The table below lists the electron affinity, minimum direct gap and ionisation energy of 9 single layers, as calculated with PBEsol in Quantum ESPRESSO 7.5. The calculations start from structures that had already been relaxed at the PBE+D3(BJ) level.

| crystal | electron affinity (eV) | minimum direct gap (eV) | ionisation energy (eV) |
|---|---|---|---|
| WSe2 | 3.49 | 1.7 | 5.120 |
| MoSe2 | 3.78 | 1.6 | 5.341 |
| TiS3 | 5.18 | 0.2 | 5.404 |
| PtSnSe4 | 4.68 | 1.2 | 5.449 |
| PtSe2 | 4.36 | 1.5 | 5.680 |
| ZrSnS4 | 6.34 | 0.8 | 6.527 |
| HfNCl | 4.32 | 2.5 | 6.691 |
| SI2O6 | 5.31 | 2.2 | 7.413 |
| TaVO5 | 6.74 | 2.2 | 8.636 |

The electron affinity and the ionisation energy tend to increase together: where the electron affinity is larger, the ionisation energy is mostly higher too. TiS3 and HfNCl illustrate that the relation is not strict: TiS3 has the larger electron affinity of the two (5.18 eV against 4.32 eV), yet the lower ionisation energy (5.404 eV against 6.691 eV). Averaged over the 4 crystals that contain selenium, the electron affinity is 4.08 eV. For the others it is 5.58 eV.